Ionisation energy, electron affinity and band gap calculated for films with (010) faces

The ionisation energy, electron affinity and band gap of 8 films with (010) faces, calculated at the PBEsol level with VASP 6.6.1, are listed in the table. Structural relaxation was performed separately, using PBE, before the properties were computed.

| crystal | crystal structure | film | ionisation energy (eV) | electron affinity (eV) | band gap (eV) |
|---|---|---|---|---|---|
| Si7Ge(010) | Cmm2 | 4.7 Å, H-capped | 5.1 | 4.083 | 0.983 |
| Ta2O5(010) | Pmmn | 19.7 Å | 5.7 | 4.698 | 0.962 |
| TeO2(010) | P2_12_12_1 | 5.1 Å | 5.9 | 2.914 | 3.025 |
| Ga2S3(010) | Cc | 13.1 Å | 6.1 | 4.485 | 1.663 |
| SnSiO4(010) | – | 10 Å, O at the surface | 7.1 | 5.861 | 1.200 |
| ZnWO4(010) | P2/c | 11.6 Å | 7.3 | 4.397 | 2.872 |
| TiO2(010) | Pnma | 3.8 Å | 7.8 | 4.332 | 3.512 |
| CaMgF4(010) | Cmmm | 10.7 Å | 8.0 | 2.449 | 5.567 |

The upper end of the band gap range is occupied by CaMgF4(010) (5.567 eV) and the lower end by Ta2O5(010) (0.962 eV). A higher ionisation energy is generally accompanied by a larger band gap, although the trend is not strict. An exception is provided by SnSiO4(010) and TeO2(010): SnSiO4(010) has the higher ionisation energy (7.1 eV against 5.9 eV), yet its band gap is smaller (1.200 eV against 3.025 eV).